**Crystals of three elements compared by maximum atomic spin moment, volume per atom and formation energy**

For 13 crystals of three elements we give the maximum atomic spin moment, volume per atom and formation energy. All values were computed with PBE using VASP 6.6.1.

```
crystal    structure  max. spin moment of an atom (μB)  volume per atom (Å³)  formation energy (eV/atom)
FeBiP         P2_1/c                               0.0                 18.22                       -0.12
GaFe4S8        F-43m                               1.7                 16.82                       -0.41
Sc2Al3Co    P6_3/mmc                               0.0                 16.71                       -0.54
Hf9Mn8Ni3       I4/m                               1.1                 15.42                       -0.14
LaNiB2          P4_1                               0.0                 15.28                       -0.28
Ti4Cr2Ge5       Ibam                               0.6                 14.94                       -0.48
MnFePt2        I-4m2                               3.6                 14.48                       -0.22
Nb2Ni3Ag        R-3m                               0.4                 14.27                        0.09
V5Pd9P7         Amm2                               1.4                 14.20                       -0.53
NbNiSi          Pnma                               0.0                 13.66                       -0.72
NiMo2P          C2/m                               0.0                 13.20                       -0.42
LiAl6Ni6      P6/mmm                               0.0                 13.07                       -0.52
V2Al3C4     P6_3/mmc                               0.0                 10.36                       -0.11
```

The maximum atomic spin moment does not follow the formation energy in any evident way in these data. Nb2Ni3Ag has the highest formation energy in the table (0.09 eV/atom) and NbNiSi the lowest (-0.72 eV/atom).